## Surface energy and minimum direct gap of films with (11-20) faces that contain oxygen

Using PBE as implemented in VASP, we obtain the surface energy and minimum direct gap of 10 films with (11-20) faces that contain oxygen, shown in the table.

```
crystal,crystal structure,film,surface energy (J/m²),minimum direct gap (eV)
Mg3ZnO4(11-20),R-3m,6.0 Å,1.9,1.40
ScAlO3(11-20),R3c,7.6 Å,1.4,3.71
ZnAlInO4(11-20),R3m,4.9 Å,1.1,1.28
Ga2O3(11-20),R-3,5.1 Å,1.0,2.19
TiZnO3(11-20),R3c,7.7 Å,0.9,2.69
LiTaO3(11-20),R-3,7.9 Å,0.9,4.13
InCuO2(11-20),P6_3/mmc,6.7 Å,0.8,0.30
LaAgO2(11-20),P6_3/mmc,5.8 Å,0.7,2.09
HfAl2CdO6(11-20),P-3m1,3.4 Å,0.4,2.92
RbLuSO(11-20),R3m,3.7 Å,0.2,2.84
```

The highest surface energy belongs to Mg3ZnO4(11-20), with 1.9 J/m². At the other end, the surface energy of RbLuSO(11-20) is lowest, with 0.2 J/m². No consistent trend links the minimum direct gap to the surface energy among the crystals listed. Separating the 3 crystals that contain zinc from the rest gives mean values of surface energy of 1.3 J/m² and 0.8 J/m², respectively.